Sulfur-doped crystals: maximum gap near the Fermi level and substitution energy

Below are 10 sulfur-doped crystals with their maximum gap near the Fermi level and substitution energy. Each value was calculated in GPAW with PBEsol.

| crystal | crystal structure | defect | max. gap near the Fermi level (eV) | substitution energy (eV) |
|---|---|---|---|---|
| Zr3Si3N8 | R3 | S-doped, cell of 28 atoms | 2.05 | 1.7 |
| InAlN2 | R3m | S-doped, cell of 28 atoms | 0.70 | 1.6 |
| AlP | wurtzite | S-doped, cell of 36 atoms | 1.84 | 0.3 |
| GaAlAs2 | Cm | S-doped, cell of 32 atoms | 0.92 | 0.1 |
| Al4GaAs5 | Imm2 | S-doped, cell of 30 atoms | 1.32 | 0.1 |
| Al2AsP | R3m | S-doped, +1.2% biaxial strain in the (0001) plane, cell of 28 atoms | 1.33 | −0.1 |
| ZnCd3Se4 | P-43m | S-doped, cell of 32 atoms | 0.65 | −0.2 |
| CdTe | wurtzite | S-doped, cell of 36 atoms | 0.63 | −0.3 |
| MgSe2O5 | Pbcn | S-doped, cell of 32 atoms | 2.86 | −1.0 |
| MgTe | wurtzite | S-doped, cell of 36 atoms | 2.28 | −1.0 |

In this table, the maximum gap near the Fermi level says little about the substitution energy.

Each defect is neutral. The reference for added or removed atoms is the pure element.